Listed below are minimum direct gap, electron affinity and ionisation energy of 7 films that contain tin. Every value was calculated with PBE using GPAW. All structures come from an earlier relaxation with PBEsol, a different method.

| crystal | crystal structure | film | minimum direct gap (eV) | electron affinity (eV) | ionisation energy (eV) |
|---|---|---|---|---|---|
| SrSnO2(010) | P2_1/m | 8.9 Å | 2.212 | 1.9 | 3.9 |
| Ge2Sn3C(11-20) | P3m1 | 4.1 Å | 0.643 | 4.1 | 4.5 |
| PbSnS2(10-10) | R-3m | 7.1 Å | 0.832 | 4.0 | 4.8 |
| ZnSnP2(110) | I-42d | 8.0 Å | 1.182 | 4.4 | 5.1 |
| SnF2(001) | P4_12_12 | 6.1 Å | 3.085 | 2.5 | 5.3 |
| GeSnO4(001) | P-42_1m | 18.3 Å | 0.151 | 5.6 | 5.8 |
| SnO2(001) | rutile | 4.8 Å | 0.825 | 5.7 | 6.2 |

SnF2(001) shows the largest minimum direct gap here (3.085 eV), GeSnO4(001) the smallest (0.151 eV). On the whole, the crystals with a larger electron affinity are those with a smaller minimum direct gap, with some exceptions. ZnSnP2(110) runs against this: its electron affinity is larger than that of Ge2Sn3C(11-20) (4.4 eV against 4.1 eV), yet its minimum direct gap, 1.182 eV, is larger than the 0.643 eV of Ge2Sn3C(11-20).